Below are 6 point defects in crystals that contain gold. Their maximum gap near the Fermi level and change in volume per atom were computed at the PBE level with the unnamed code.

| crystal | crystal structure | defect | max. gap near the Fermi level (eV) | change in volume (%) |
|---|---|---|---|---|
| ScAuSn | half-Heusler | Hf-doped, cell of 24 atoms | 0.2 | -0.082 |
| LiAuTe | Fddd | Mg-doped, cell of 24 atoms | 0.4 | -3.420 |
| NbAu3Se3S | R3m | Mo-doped, cell of 32 atoms | 0.4 | 0.131 |
| LiAuO | I4/mmm | 25% Pb | 0.6 | 16.147 |
| AuPS4 | I-4 | Si-doped, cell of 24 atoms | 1.2 | 0.680 |
| AuBr | Fddd | Te-doped, +2% biaxial strain in the (110) plane, cell of 32 atoms | 1.4 | 0.394 |

The largest maximum gap near the Fermi level in the table belongs to Te-doped AuBr, at 1.4 eV. The smallest belongs to Hf-doped ScAuSn, at 0.2 eV. There is a general trend between the maximum gap near the Fermi level and the change in volume per atom. It is not strict, but a larger maximum gap near the Fermi level mostly means a larger change in volume per atom. An exception to the trend: Te-doped AuBr has a larger maximum gap near the Fermi level than LiAuO with 25% Pb (1.4 eV against 0.6 eV), but a smaller change in volume per atom (0.394 % against 16.147 %).